We calculated the ionisation energy, minimum direct gap and electron affinity of 11 films with (001) faces with r2SCAN, using the unnamed plane-wave code, and collected the results in the table below.

| crystal | crystal structure | film | ionisation energy (eV) | minimum direct gap (eV) | electron affinity (eV) |
|---|---|---|---|---|---|
| Ge2SnO6(001) | C2/c | 7.9 Å | 7.471 | 1.72 | 5.85 |
| BaMoO4(001) | I4_1/a | 9.5 Å | 7.190 | 4.41 | 2.78 |
| LuGaO3(001) | C2/m | 6.0 Å | 6.620 | 2.55 | 4.07 |
| LiNbO3(001) | C2/c | 4.9 Å | 6.564 | 3.54 | 3.13 |
| TiO2(001) | I4_1/amd | 11.9 Å | 6.434 | 2.16 | 4.66 |
| CdO(001) | P4_2/mnm | 3.6 Å | 6.140 | 1.66 | 4.55 |
| Ge(001) | diamond | 5.8 Å, H-capped | 5.270 | 2.34 | 2.97 |
| GeN2(001) | Pa-3 | 9.4 Å | 5.176 | 2.09 | 3.65 |
| Si(001) | Cmcm | 12.7 Å, H-capped | 4.524 | 0.81 | 3.75 |
| PbS(001) | rock salt | 14.9 Å | 4.426 | 1.08 | 3.34 |
| Li4HN(001) | I4_1/a | 7.4 Å | 2.435 | 1.46 | 1.21 |

There is a clear tendency here. Where the ionisation energy is higher, the minimum direct gap is usually larger too. Compare Ge2SnO6(001) and LiNbO3(001). The ionisation energy is 7.471 eV for Ge2SnO6(001) and 6.564 eV for LiNbO3(001), so Ge2SnO6(001) has the higher ionisation energy. Still, its minimum direct gap of 1.72 eV is smaller than the 3.54 eV of LiNbO3(001). Crystals that contain oxygen (6 of them) average 2.67 eV in minimum direct gap, against 1.56 eV for the remainder.